### Effective hole mass, formation energy and mean nearest-neighbour distance of crystals that contain silicon

For 8 crystals that contain silicon, the table gives effective hole mass, formation energy and mean nearest-neighbour distance. The values come from r2SCAN calculations that I run in VASP.

| crystal | structure | hole mass (mₑ) | formation energy (eV/atom) | mean nearest-neighbour distance (Å) |
|---|---|---|---|---|
| Y12SiO20 | I23 | 1.74 | −3.6458 | 2.11 |
| ZrSi2GeO8 | Imm2 | 1.61 | −2.6974 | 1.80 |
| TiSi2GeO8 | P-1 | 1.48 | −2.7122 | 1.79 |
| TiSi2GeO8 | Immm | 1.47 | −2.6953 | 1.81 |
| BeCdSi2P4 | I-4 | 0.32 | −0.3202 | 2.27 |
| Si11Ge | P3m1 | 0.25 | 0.0173 | 2.36 |
| Be2SiGeAs4 | I-4 | 0.22 | −0.2743 | 2.29 |
| Si5Ge6Sn | Cm | 0.15 | 0.0462 | 2.41 |

Crystals with a larger effective hole mass mostly have a lower formation energy, though not without exception. Against this tendency, ZrSi2GeO8 has a larger effective hole mass than TiSi2GeO8 (P-1) (1.61 mₑ against 1.48 mₑ) and yet a higher formation energy (−2.6974 eV/atom against −2.7122 eV/atom). The formation energy ranges from −3.6458 eV/atom for Y12SiO20 up to 0.0462 eV/atom for Si5Ge6Sn.